### Table of formation energy, minimum direct gap and lattice parameter a for crystals of space group I-4m2 that contain selenium

Below are 9 crystals of space group I-4m2 that contain selenium. We calculated their formation energy, minimum direct gap and lattice parameter a with HSE06, using VASP 6.6.1. The mean atomic mass is taken from the formula. It is not a result of the calculations.

| crystal | formation energy (eV/atom) | minimum direct gap (eV) | a (Å) | mean atomic mass (u) |
|---|---|---|---|---|
| Be4CdSe3S2 | −0.91 | 3.12 | 3.644 | 44.9 |
| Mg4CdSe3S2 | −1.33 | 3.05 | 4.158 | 51.1 |
| Al2AgAsSe2 | −0.71 | 1.89 | 3.978 | 65.8 |
| Zn4CdSe3S2 | −0.85 | 2.29 | 3.997 | 67.5 |
| Sc2AgAsSe2 | −1.15 | 2.42 | 4.324 | 71.8 |
| Mg3Hg2Se5 | −0.97 | 1.44 | 4.285 | 86.9 |
| In2CuAsSe2 | −0.51 | 0.54 | 4.207 | 87.7 |
| In2AgAsSe2 | −0.49 | 0.57 | 4.268 | 95.1 |
| In2CuSbSe2 | −0.42 | 0.26 | 4.347 | 95.5 |

The lattice parameter a spans from 3.644 Å for Be4CdSe3S2 to 4.347 Å for In2CuSbSe2. As a rule, a larger lattice parameter a comes with a higher mean atomic mass. There may be exceptions.

Take Sc2AgAsSe2 and In2CuAsSe2. The lattice parameter a of Sc2AgAsSe2 is larger (4.324 Å vs. 4.207 Å), but its mean atomic mass is lower (71.8 u vs. 87.7 u). This goes against the trend. Sc2AgAsSe2 and In2CuSbSe2 have almost the same lattice parameter a, 4.324 Å and 4.347 Å. Their mean atomic mass differs clearly: 71.8 u for Sc2AgAsSe2, 95.5 u for In2CuSbSe2.